Calculated ionisation energy, band gap, surface energy and electron affinity of films with (11-20) faces

The following table lists 9 films with (11-20) faces together with their ionisation energy, band gap, surface energy and electron affinity, values that were obtained from PBEsol calculations carried out in CP2K.

```
crystal          crystal structure    film  ionisation energy (eV)  band gap (eV)  surface energy (J/m²)  electron affinity (eV)
LiNbO3(11-20)                  R3c   7.7 Å                     7.3           2.67                  1.240                    4.63
MgGeO3(11-20)                  R-3   5.0 Å                     7.1           2.59                  1.417                    4.51
InCuO2(11-20)                 R-3m   9.9 Å                     4.6           0.16                  0.976                    4.49
GeTe(11-20)                    R3m   6.2 Å                     4.8           0.55                  0.470                    4.30
GeSnTeSe(11-20)                R3m  10.5 Å                     4.5           0.33                  0.404                    4.15
MgAlInO4(11-20)                R3m   6.6 Å                     5.9           1.85                  1.304                    4.05
CaAl2Si2(11-20)              P-3m1   8.3 Å                     4.2           0.39                  1.018                    3.76
SrZn2Sb2(11-20)              P-3m1   6.7 Å                     3.7           0.36                  0.514                    3.39
YCuSO(11-20)                   R3m   5.7 Å                     3.9           1.41                  0.987                    2.45
```

Of all the crystals listed, LiNbO3(11-20) shows the largest band gap (2.67 eV), while the smallest band gap belongs to InCuO2(11-20) (0.16 eV). Looking across the table, the band gap is mostly larger where the surface energy is higher, even if this does not hold for every pair of crystals. An exception can be seen in InCuO2(11-20) compared with GeTe(11-20), since InCuO2(11-20) has a higher surface energy (0.976 J/m² as opposed to 0.470 J/m²) but a smaller band gap (0.16 eV as opposed to 0.55 eV).